The table below lists the electron affinity, band gap and ionisation energy of 21 films with (100) faces, all calculated with PBEsol in VASP.

\begin{tabular}{lrrrrr}
\hline
crystal & crystal structure & film & electron affinity (eV) & band gap (eV) & ionisation energy (eV) \\
\hline
Mg3H2Cl2F2(100) & – & 7 Å, F at the surface & 2.034 & 4.6 & 6.648 \\
HfO2(100) & – & 7 Å, O at the surface & 2.094 & 3.7 & 5.819 \\
BaHCl(100) & – & 9 Å, Ba at the surface & 1.304 & 3.5 & 4.804 \\
Mg3Se2S(100) & I-4m2 & 4.1 Å & 3.011 & 3.1 & 6.159 \\
Na2LiH3S3(100) & – & 11 Å, Li at the surface & 2.686 & 3.0 & 5.717 \\
MgCdF4(100) & Cmmm & 3.5 Å & 4.018 & 3.0 & 6.974 \\
ScInO3(100) & C2/m & 11.5 Å & 4.156 & 2.0 & 6.190 \\
MgPbO2(100) & P4/nmm & 8.0 Å & 3.164 & 1.8 & 4.928 \\
TiO2(100) & – & 12 Å, O at the surface & 4.384 & 1.7 & 6.080 \\
Ba6Sr5Ca4S15(100) & – & 11 Å, Ca at the surface & 2.748 & 1.5 & 4.291 \\
TiSnO4(100) & Pmn2\_1 & 7.7 Å & 4.705 & 1.5 & 6.206 \\
Cd3Hg2Te5(100) & I-4m2 & 4.6 Å & 3.730 & 1.5 & 5.208 \\
Si2Ge(100) & C2/m & 5.8 Å, H-capped & 3.417 & 1.4 & 4.817 \\
Al6SbAsP4(100) & – & 8 Å, Sb at the surface & 4.394 & 1.1 & 5.504 \\
In5Sb2P3(100) & I-4m2 & 8.7 Å & 4.064 & 0.6 & 4.681 \\
BaCdAsF(100) & P4/nmm & 6.6 Å & 2.950 & 0.6 & 3.565 \\
AlGa2P3(100) & C2 & 5.8 Å & 5.081 & 0.4 & 5.452 \\
Ga2SeS(100) & Pmn2\_1 & 5.6 Å & 5.100 & 0.3 & 5.437 \\
TaCrO4(100) & Pmn2\_1 & 9.1 Å & 4.753 & 0.3 & 5.034 \\
KMnCuS2(100) & I-4m2 & 7.8 Å & 3.288 & 0.3 & 3.554 \\
AlB2PN2(100) & Imm2 & 5.3 Å & 4.156 & 0.2 & 4.403 \\
\hline
\end{tabular}

The largest electron affinity belongs to Ga2SeS(100) (5.100 eV) and the smallest to BaHCl(100) (1.304 eV). Where the band gap is larger, the electron affinity tends to be smaller. The trend does not hold for ScInO3(100) and BaCdAsF(100). The band gap of ScInO3(100) (2.0 eV) exceeds that of BaCdAsF(100) (0.6 eV), while the electron affinity of ScInO3(100) (4.156 eV) is larger than the 2.950 eV of BaCdAsF(100).